## Transverse speed of sound, net spin moment per atom and longitudinal speed of sound: calculated values for crystals that contain cobalt

This table gives calculated values of the transverse speed of sound, net spin moment per atom and longitudinal speed of sound for 8 crystals that contain cobalt, obtained with r2SCAN in the unnamed code.

| crystal | transverse speed of sound (km/s) | net moment per atom (μB) | longitudinal speed of sound (km/s) |
|---|---|---|---|
| FeCoRuGe (R-3m) | 3.08 | 1.250 | 6.00 |
| TiCo2Sn (Heusler) | 3.28 | 0.500 | 5.88 |
| CoPtF6 (R-3) | 2.12 | 0.375 | 3.59 |
| FeCoRuGe (F-43m) | 2.96 | 1.250 | 5.92 |
| CoRu5Sn6 (C2/m) | 2.56 | 0.387 | 4.97 |
| Co4W (I4/m) | 2.95 | 1.065 | 5.64 |
| NbAlCo2 (P4/mmm) | 3.61 | 0.512 | 6.64 |
| CoPtCl6 (R-3) | 2.34 | 0.375 | 4.05 |

Averaged over the 3 crystals that contain ruthenium, the net spin moment per atom is 0.962 μB, compared with 0.565 μB for the rest. There is a general tendency for the longitudinal speed of sound to be higher where the net spin moment per atom is larger. FeCoRuGe (F-43m) and NbAlCo2 run against this tendency. Although the net spin moment per atom of FeCoRuGe (F-43m) is larger, 1.250 μB as against 0.512 μB, its longitudinal speed of sound (5.92 km/s) is lower than that of NbAlCo2 (6.64 km/s).